# Results for selenium-doped crystals: substitution energy and density of states near the Fermi level

For 11 selenium-doped crystals, the substitution energy and density of states near the Fermi level given here were obtained from calculations with LDA, performed in CP2K.

```
crystal       crystal structure                      defect  substitution energy (eV)  DOS within 0.4 eV of the Fermi level (states/eV per atom)
YB4                      P4/mbm  Se-doped, cell of 40 atoms                       7.3                                                       0.13
ZrS                      P4/nmm  Se-doped, cell of 32 atoms                       1.0                                                       0.58
P                          Cmce  Se-doped, cell of 24 atoms                       0.9                                                       0.18
VInP2I2                   P-6m2  Se-doped, cell of 24 atoms                       0.7                                                       0.52
TeS3                      Im-3m  Se-doped, cell of 32 atoms                      −0.2                                                       0.54
Ga3As2N                    P3m1  Se-doped, cell of 24 atoms                      −0.4                                                       0.10
In3AsPN                    P3m1  Se-doped, cell of 24 atoms                      −0.5                                                       0.12
Ga2InSb2As                 P3m1  Se-doped, cell of 24 atoms                      −0.6                                                       0.14
Al3Ga4BAs4N4               P3m1  Se-doped, cell of 32 atoms                      −0.8                                                       0.10
In2PTe                     R-3m  Se-doped, cell of 28 atoms                      −0.9                                                       0.23
Y2AsBr3                  P4/mmm  Se-doped, cell of 24 atoms                      −1.8                                                       0.21
```

The values given here reveal no systematic dependence of the substitution energy on the density of states near the Fermi level. On average, the density of states near the Fermi level is 0.13 states/eV per atom for the 5 crystals that contain arsenic and 0.36 states/eV per atom for the others.